Below are 6 sheets that contain selenium. For each, band gap and effective electron mass were computed with PBE in CP2K. r2SCAN+D3(BJ) was used for the relaxation that preceded these calculations.

```
crystal	form	band gap (eV)	electron mass (mₑ)
WMo2Se3S3	single layer	1.6	0.5
Zr2HfSe6	2 layers	0.5	0.4
W2TeSe3	2 layers	1.2	0.6
WMoSe2S2	single layer	1.6	0.4
W3SeS5	2 layers	1.2	0.3
WMoSeS3	single layer	1.7	0.4
```

In this table the band gap neither rises nor falls with the effective electron mass in any clear way. The mean band gap is 1.6 eV for the 3 crystals that contain molybdenum, and 1.0 eV for the rest. The band gap of WMoSeS3 is the largest here, at 1.7 eV. That of Zr2HfSe6 is the smallest, at 0.5 eV.